Band gap and mean nearest-neighbour distance of films that contain zinc

Values of band gap and mean nearest-neighbour distance for 12 films that contain zinc. They were calculated in Quantum ESPRESSO with PBEsol.

| crystal | crystal structure | film | band gap (eV) | mean nearest-neighbour distance (Å) |
|---|---|---|---|---|
| TiZn3(111) | Cu3Au type | 8.9 Å | 0.00 | 2.6122 |
| ZnAu(10-10) | NiAs type | 10.2 Å | 0.00 | 2.5813 |
| TiZn2Pd(110) | P4/mmm | 6.4 Å | 0.00 | 2.5765 |
| Zr2ZnAl2Ni(010) | C2/m | 3.8 Å | 0.00 | 2.5741 |
| ZnCo2Sn(110) | P4/mmm | 4.3 Å | 0.00 | 2.4899 |
| ZnSe(110) | zinc blende | 6.0 Å | 1.93 | 2.3941 |
| MgZn3HgS5(11-20) | R3m | 5.8 Å | 2.03 | 2.3021 |
| Mg5ZnO6(100) | C2/m | 19.0 Å | 3.18 | 2.1020 |
| NaZnF3(001) | Pnma | 10.8 Å | 3.75 | 2.0522 |
| ZnHgO2(11-20) | P3m1 | 8.3 Å | 0.99 | 1.9452 |
| MgZnNF(11-20) | P-6m2 | 7.0 Å | 1.43 | 1.9441 |
| ZnBeO2(110) | I-42d | 7.5 Å | 2.71 | 1.6771 |

TiZn3(111) has the largest mean nearest-neighbour distance in the table, 2.6122 Å. ZnBeO2(110) has the smallest mean nearest-neighbour distance, 1.6771 Å. Mean nearest-neighbour distance and band gap tend to move in opposite directions. Where the mean nearest-neighbour distance is larger, the band gap is mostly smaller. MgZn3HgS5(11-20) goes against this: its mean nearest-neighbour distance is larger than that of ZnHgO2(11-20) (2.3021 Å against 1.9452 Å), yet its band gap is larger (2.03 eV against 0.99 eV).